Volume per atom, density and minimum direct gap of crystals of space group I4/mmm

The table collects WC results from SIESTA for the volume per atom, density and minimum direct gap of 10 crystals of space group I4/mmm. Unlike the other columns, the mean atomic mass comes directly from the formula rather than from the calculations.

| crystal | volume per atom (Å³) | mean atomic mass (u) | density (g/cm³) | minimum direct gap (eV) |
|---|---|---|---|---|
| Ca2SiO4 | 10.6 | 24.6 | 3.852 | 5.1 |
| Ba2HfO4 | 16.5 | 73.9 | 7.446 | 3.6 |
| Ba2ZrO4 | 16.7 | 61.4 | 6.095 | 3.1 |
| Hf2N2O | 17.1 | 80.2 | 7.771 | 2.1 |
| CaC2 | 15.6 | 21.4 | 2.277 | 2.1 |
| Ba2TiO4 | 15.1 | 55.2 | 6.071 | 2.0 |
| NaAgO | 17.1 | 49.0 | 4.742 | 1.4 |
| Bi2SeO2 | 18.8 | 105.8 | 9.349 | 1.3 |
| Sc2InN3 | 11.8 | 41.1 | 5.789 | 0.5 |
| Pb3Te2Se | 32.4 | 159.3 | 8.166 | 0.4 |

Crystals with a higher mean atomic mass tend to have a larger volume per atom as well, although the trend is not strict. The tendency does not hold for Ba2HfO4 and NaAgO. With a mean atomic mass of 73.9 u, Ba2HfO4 exceeds NaAgO (49.0 u) in this respect, but its volume per atom of 16.5 Å³ is smaller than that of NaAgO, which is 17.1 Å³.

The comparison of Sc2InN3 with CaC2 yields another exception. Here Sc2InN3 shows the higher mean atomic mass, 41.1 u against 21.4 u, and nonetheless its volume per atom is smaller, 11.8 Å³ against 15.6 Å³. With 32.4 Å³, Pb3Te2Se tops the table in volume per atom, and Ca2SiO4 comes last with 10.6 Å³.